Point defects in crystals that contain sulfur: distance to the site's neighbours and change in volume per atom

What follows are calculated distance to the site's neighbours and change in volume per atom for 9 point defects in crystals that contain sulfur. I did the calculations in UPET 0.3.1 at the PET-OMat-S+D3(BJ) level.

```
crystal    crystal structure                      defect  mean distance to neighbours (Å)  change in volume (%)
Mo2SeS3                 C2/m   W-doped, cell of 24 atoms                             2.44                  0.17
MoSeS                  P-3m1  Br-doped, cell of 24 atoms                             2.59                  1.07
W4SeS7                    Cm  Cl-doped, cell of 24 atoms                             2.49                  0.23
ZrSnSe2S2               P3m1  In-doped, cell of 24 atoms                             2.68                  0.15
Sn3SeS5                 P3m1                       5% Sb                             2.98                 -1.35
W2SeS3                  P3m1                     8.33% V                             2.41                 -0.50
HfSnS4                 P-3m1  Se-doped, cell of 24 atoms                             2.67                  0.91
PtSnS4                 P-3m1  As-doped, cell of 24 atoms                             2.50                 -1.21
CdHgSeS                 Pmm2   P-doped, cell of 32 atoms                             2.47                 -0.01
```

Of all the crystals here, Sn3SeS5 with 5% Sb has the largest distance to the site's neighbours, 2.98 Å, and W2SeS3 with 8.33% V the smallest distance to the site's neighbours, 2.41 Å. In this table, distance to the site's neighbours does not follow change in volume per atom in any consistent direction.